## Table of density of states near the Fermi level, volume per atom, Fermi velocity and formation energy for crystals of space group Immm that contain aluminium

This table covers density of states near the Fermi level, volume per atom, Fermi velocity and formation energy for 9 crystals of space group Immm that contain aluminium. The numbers come from calculations. They were run in VASP with PBE.

\begin{tabular}{lrrrr}
\hline
crystal & DOS within 0.2 eV of the Fermi level (states/eV per atom) & volume per atom (Å³) & mean Fermi velocity (×10⁵ m/s) & formation energy (eV/atom) \\
\hline
Al2Ni & 0.267 & 13.5 & 7.72 & -0.40 \\
Al2Ga & 0.402 & 17.1 & 13.25 & 0.03 \\
Al2Sn & 0.452 & 20.8 & 13.90 & 0.16 \\
Al2Pb & 0.482 & 22.9 & 12.07 & 0.23 \\
Ta2AlGe & 0.482 & 16.9 & 5.24 & -0.13 \\
AlW3 & 0.672 & 15.8 & 3.97 & 0.04 \\
AlMo3 & 0.769 & 15.6 & 3.70 & -0.10 \\
AlRu3 & 0.957 & 13.8 & 3.11 & -0.14 \\
TiAl2 & 0.978 & 16.4 & 3.19 & -0.19 \\
\hline
\end{tabular}

- Al2Pb has the highest formation energy in the table, at 0.23 eV/atom. Al2Ni has the lowest, at -0.40 eV/atom.
- The volume per atom and the formation energy tend to rise together. A larger volume per atom usually comes with a higher formation energy. Some crystals may not follow.
- Not every pair fits. Ta2AlGe has the larger volume per atom, 16.9 Å³ compared with 15.8 Å³ for AlW3. Its formation energy, -0.13 eV/atom, is lower than the 0.04 eV/atom of AlW3.